For a first look at point defects in crystals that contain nickel, the table shows the substitution energy and density of states near the Fermi level of 17 of them, as calculated with PBE in Quantum ESPRESSO 7.5.

| crystal | crystal structure | defect | substitution energy (eV) | DOS within 0.4 eV of the Fermi level (states/eV per atom) |
|---|---|---|---|---|
| CoNi3Si8 | P4/mmm | Fe-doped, cell of 48 atoms | -0.7 | 0.201 |
| CrNiAs | P-62m | Pb-doped, cell of 27 atoms | 2.5 | 0.596 |
| NiPt4Si5 | P3m1 | Au-doped, cell of 30 atoms | 1.2 | 0.346 |
| V6Ni16Si7 | Fm-3m | Sb-doped, cell of 29 atoms | 2.8 | 0.927 |
| NiPtSiGe | Pm | Zn-doped, cell of 32 atoms | 2.0 | 0.357 |
| HfNi2 | cubic Laves | Pd-doped, cell of 24 atoms | 0.0 | 0.769 |
| Ni | fcc | Pt-doped, cell of 27 atoms | -0.2 | 1.513 |
| AlNiAg | I4mm | Zn-doped, cell of 27 atoms | 0.6 | 0.380 |
| Zn2NiPd | Pmmm | Au-doped, cell of 32 atoms | 0.7 | 0.330 |
| ScNi2 | cubic Laves | Ti-doped, cell of 24 atoms | 0.6 | 0.911 |
| YNi2 | cubic Laves | Rh-doped, cell of 24 atoms | -0.6 | 0.746 |
| NiRuSi4 | P4/mmm | Pd-doped, cell of 24 atoms | 0.1 | 0.283 |
| NiSi2 | fluorite | Pd-doped, cell of 24 atoms | 0.7 | 0.309 |
| Co3Ni2Si10 | Immm | Al-doped, cell of 30 atoms | 3.2 | 0.264 |
| CoNiSi4 | R-3m | Pt-doped, cell of 24 atoms | 0.0 | 0.214 |
| LiNiO2 | I4_1/amd | Mg-doped, cell of 32 atoms | -1.5 | 0.362 |
| ZrNi2 | cubic Laves | Na-doped, cell of 24 atoms | 1.4 | 0.958 |

Of all the crystals in the table, Pt-doped Ni has the highest density of states near the Fermi level, 1.513 states/eV per atom, and Fe-doped CoNi3Si8 has the lowest, 0.201 states/eV per atom. Knowing the density of states near the Fermi level of a crystal here does not tell you much about its substitution energy. Averaged over the 3 crystals that contain cobalt, the density of states near the Fermi level is 0.226 states/eV per atom. Over all the others, it is 0.628 states/eV per atom. All defects here are neutral, and their energies are for atoms exchanged with the pure elements.